All values of formation energy, density and volume per atom in the table refer to 12 crystals of space group Cm and were computed with VASP 6.6.1 at the PBEsol level.

```json
[
  {"crystal": "Si7Sn3C2", "formation energy (eV/atom)": 0.3101, "density (g/cm³)": 4.44, "volume per atom (Å³)": 17.975},
  {"crystal": "In5BN6", "formation energy (eV/atom)": -0.0025, "density (g/cm³)": 6.74, "volume per atom (Å³)": 13.743},
  {"crystal": "Ge2BiSbTe2Se3", "formation energy (eV/atom)": -0.1744, "density (g/cm³)": 6.37, "volume per atom (Å³)": 28.021},
  {"crystal": "Al3SbAs2", "formation energy (eV/atom)": -0.3050, "density (g/cm³)": 3.92, "volume per atom (Å³)": 24.914},
  {"crystal": "NaLiP2Se4", "formation energy (eV/atom)": -0.4574, "density (g/cm³)": 3.94, "volume per atom (Å³)": 21.505},
  {"crystal": "Rb2KNaS6", "formation energy (eV/atom)": -0.7865, "density (g/cm³)": 2.69, "volume per atom (Å³)": 26.271},
  {"crystal": "Zr2HfMoC2N2", "formation energy (eV/atom)": -0.8054, "density (g/cm³)": 8.75, "volume per atom (Å³)": 12.077},
  {"crystal": "Zr3Hf2TiN4", "formation energy (eV/atom)": -1.5474, "density (g/cm³)": 9.03, "volume per atom (Å³)": 13.501},
  {"crystal": "Mg2ZnCd2O5", "formation energy (eV/atom)": -1.7695, "density (g/cm³)": 5.18, "volume per atom (Å³)": 13.420},
  {"crystal": "ZrHfTi4N6", "formation energy (eV/atom)": -1.9255, "density (g/cm³)": 7.43, "volume per atom (Å³)": 10.157},
  {"crystal": "Mg3SnO4", "formation energy (eV/atom)": -2.2930, "density (g/cm³)": 3.97, "volume per atom (Å³)": 13.355},
  {"crystal": "TaNbAl2O8", "formation energy (eV/atom)": -2.9917, "density (g/cm³)": 5.36, "volume per atom (Å³)": 11.774}
]
```

Among the crystals in the table, Ge2BiSbTe2Se3 has the largest volume per atom (28.021 Å³), whereas ZrHfTi4N6 has the smallest (10.157 Å³). Across the table, the volume per atom generally follows the formation energy: where the formation energy is higher, the volume per atom is usually larger too. This trend does not hold for every pair, however. Of In5BN6 and Rb2KNaS6, In5BN6 has the higher formation energy (−0.0025 eV/atom against −0.7865 eV/atom), yet its volume per atom (13.743 Å³) is smaller than that of Rb2KNaS6 (26.271 Å³). Whether each of these crystals can actually be made cannot be decided from such calculations, and some are known only on paper.